We run the unnamed code with PBE on 12 copper-doped crystals and report their calculated substitution energy, maximum gap near the Fermi level and distance to the site's neighbours in the table.

| crystal | crystal structure | defect | substitution energy (eV) | max. gap near the Fermi level (eV) | mean distance to neighbours (Å) |
|---|---|---|---|---|---|
| Zr2HfTiO8 | Pm | Cu-doped, cell of 48 atoms | 9.1 | 2.095 | 2.17 |
| MgZn2O3 | P3m1 | Cu-doped, cell of 36 atoms | 5.0 | 0.631 | 2.01 |
| Mg3Zn2O5 | R-3m | Cu-doped, cell of 40 atoms | 4.9 | 1.140 | 2.17 |
| MgRh2O4 | spinel | Cu-doped, cell of 56 atoms | 4.1 | 0.882 | 2.07 |
| Li2ZrTeO6 | R3 | Cu-doped, cell of 40 atoms | 3.5 | 0.855 | 1.98 |
| KZnF3 | cubic perovskite | Cu-doped, cell of 40 atoms | 2.6 | 2.383 | 2.06 |
| CdSO4 | Pmn2_1 | Cu-doped, cell of 24 atoms | 2.4 | 2.040 | 2.28 |
| ZnSb2O4 | P4_2/mbc | Cu-doped, cell of 28 atoms | 2.0 | 0.980 | 2.16 |
| MgZn3Hg2S6 | Cm | Cu-doped, cell of 24 atoms | 1.7 | 0.765 | 2.31 |
| Zn2CdTe3 | P3m1 | Cu-doped, cell of 24 atoms | 1.1 | 0.698 | 2.61 |
| Mg4CdO5 | I4/m | Cu-doped, cell of 40 atoms | 0.9 | 1.325 | 2.19 |
| CdHg2Te3 | C2 | Cu-doped, cell of 24 atoms | 0.8 | 0.568 | 2.54 |

A larger distance to the site's neighbours tends to go with a lower substitution energy in this set. An exception is Cu-doped Zr2HfTiO8, whose distance to the site's neighbours of 2.17 Å is larger than that of Cu-doped Li2ZrTeO6 (1.98 Å), while its substitution energy, 9.1 eV, is higher than that of Cu-doped Li2ZrTeO6, 3.5 eV. The tendency also fails for Cu-doped Mg3Zn2O5 and Cu-doped KZnF3. Here Cu-doped Mg3Zn2O5 reaches 2.17 Å in distance to the site's neighbours against 2.06 Å for Cu-doped KZnF3, so its distance to the site's neighbours is larger, yet its substitution energy is higher, with 4.9 eV against 2.6 eV. Splitting the table, we find a mean substitution energy of 1.3 eV for the 4 crystals that contain cadmium and of 4.1 eV for all others. The substitution energy reaches its maximum for Cu-doped Zr2HfTiO8 (9.1 eV) and its minimum for Cu-doped CdHg2Te3 (0.8 eV). A distance to the site's neighbours of 2.17 Å for Cu-doped Mg3Zn2O5 and 2.19 Å for Cu-doped Mg4CdO5 puts the two close together, but the substitution energy sets them apart: 4.9 eV against 0.9 eV.

The defects are neutral, and their energies refer to atoms exchanged with the pure elements.